We calculated the density and mean nearest-neighbour distance of 10 crystals of space group Immm with SevenNet-0, using SevenNet. The table shows the results. The mean atomic mass was not calculated with the method above. It follows from the chemical formula.

```json
[
  {"crystal": "Ca2ZnF6", "density (g/cm³)": 3.71, "mean nearest-neighbour distance (Å)": 2.260, "mean atomic mass (u)": 28.84},
  {"crystal": "Rb2VAsP", "density (g/cm³)": 4.03, "mean nearest-neighbour distance (Å)": 2.751, "mean atomic mass (u)": 65.55},
  {"crystal": "Sc2AlN3", "density (g/cm³)": 4.16, "mean nearest-neighbour distance (Å)": 2.130, "mean atomic mass (u)": 26.49},
  {"crystal": "CrB4", "density (g/cm³)": 4.25, "mean nearest-neighbour distance (Å)": 1.806, "mean atomic mass (u)": 19.05},
  {"crystal": "SiGe2SnO8", "density (g/cm³)": 5.79, "mean nearest-neighbour distance (Å)": 1.865, "mean atomic mass (u)": 35.00},
  {"crystal": "Zr2GeO6", "density (g/cm³)": 6.02, "mean nearest-neighbour distance (Å)": 2.128, "mean atomic mass (u)": 39.01},
  {"crystal": "YSc2In2N5", "density (g/cm³)": 6.20, "mean nearest-neighbour distance (Å)": 2.297, "mean atomic mass (u)": 47.85},
  {"crystal": "Hf2Nb3CN4", "density (g/cm³)": 10.14, "mean nearest-neighbour distance (Å)": 2.230, "mean atomic mass (u)": 70.37},
  {"crystal": "ZrTa2C3", "density (g/cm³)": 11.48, "mean nearest-neighbour distance (Å)": 2.246, "mean atomic mass (u)": 81.53},
  {"crystal": "Hf2NbN3", "density (g/cm³)": 11.77, "mean nearest-neighbour distance (Å)": 2.217, "mean atomic mass (u)": 81.98}
]
```

Among these crystals, the density is highest for Hf2NbN3 (11.77 g/cm³) and lowest for Ca2ZnF6 (3.71 g/cm³). The density and the mean atomic mass tend to rise together: a higher density usually goes with a higher mean atomic mass. Compared with Rb2VAsP, SiGe2SnO8 has a higher density (5.79 g/cm³ against 4.03 g/cm³) but a lower mean atomic mass (35.00 u against 65.55 u), which runs against the trend. The atoms of Rb2VAsP take up more room than those of SiGe2SnO8, at 27.05 Å³ against 10.03 Å³. This is why Rb2VAsP is the less dense of the two, even though its atoms are heavier. Not all of these crystals are known to be makeable, since some exist only on paper, and calculations of this kind do not settle the question.